# Poisson's ratio, volume per atom, minimum optical phonon frequency and maximum zone-centre phonon frequency without LO shift for a set of crystals of space group Pmm2

The Poisson's ratio, volume per atom, minimum optical phonon frequency and maximum zone-centre phonon frequency without LO shift shown below were computed for 18 crystals of space group Pmm2 using PET-MAD-S 1.6 in UPET.

```
crystal     Poisson's ratio  volume per atom (Å³)  min. optical phonon at Γ (cm⁻¹)  max. phonon at Γ, no LO shift (cm⁻¹)
InAg6Bi              0.3858                  19.5                             50.5                                 141.6
MgCdHg2Se4           0.3638                  28.6                             21.3                                 279.4
Mg3CdTe3S            0.3398                  30.9                             36.8                                 320.4
TiWSi2               0.3266                  14.5                            176.1                                 420.6
GeSnPb2              0.3180                  35.1                             21.7                                 200.1
AlInBiP              0.2969                  28.5                             55.8                                 361.4
InBAsP               0.2847                  18.9                            106.6                                 619.0
ZnGeSbP              0.2845                  24.0                             74.4                                 335.6
GaTlAsP              0.2814                  25.1                             51.7                                 306.4
AlInAsP              0.2810                  24.2                             83.5                                 392.9
Si5Ge8Pb3            0.2755                  25.0                             23.3                                 378.9
Y2ScZn8In            0.2725                  18.5                             10.9                                 234.7
Al5InAs6             0.2620                  23.7                             53.2                                 378.7
Al4SbAs3             0.2548                  24.5                             70.5                                 372.9
NbMoCN               0.2305                  10.8                            186.6                                 664.4
HfNb2MoN4            0.2029                  10.7                            147.1                                 689.8
TiNbN2               0.1745                  10.3                            254.5                                 622.9
VWC2                 0.1741                   9.9                            227.4                                 618.9
```

The Poisson's ratio ranges from 0.1741 for VWC2 to 0.3858 for InAg6Bi. In most cases, a crystal with a higher Poisson's ratio than another has a lower maximum zone-centre phonon frequency without LO shift. An example of an exception is provided by TiWSi2 and Y2ScZn8In. The Poisson's ratio is higher for TiWSi2 (0.3266) than for Y2ScZn8In (0.2725), but the maximum zone-centre phonon frequency without LO shift is higher for TiWSi2, at 420.6 cm⁻¹ against 234.7 cm⁻¹. Likewise, InBAsP has a higher Poisson's ratio than Al4SbAs3 (0.2847 and 0.2548, respectively), but the maximum zone-centre phonon frequency without LO shift of InBAsP is higher: 619.0 cm⁻¹, compared with 372.9 cm⁻¹ for Al4SbAs3. The 3 crystals that contain niobium have a mean Poisson's ratio of 0.2026, compared with 0.2934 for the rest. A similar Poisson's ratio does not guarantee a similar maximum zone-centre phonon frequency without LO shift. For InBAsP and AlInAsP, the Poisson's ratios are 0.2847 and 0.2810, while the maximum zone-centre phonon frequencies without LO shift are 619.0 cm⁻¹ and 392.9 cm⁻¹.

These results do not establish that each crystal can actually be made. Some of the structures considered exist only on paper.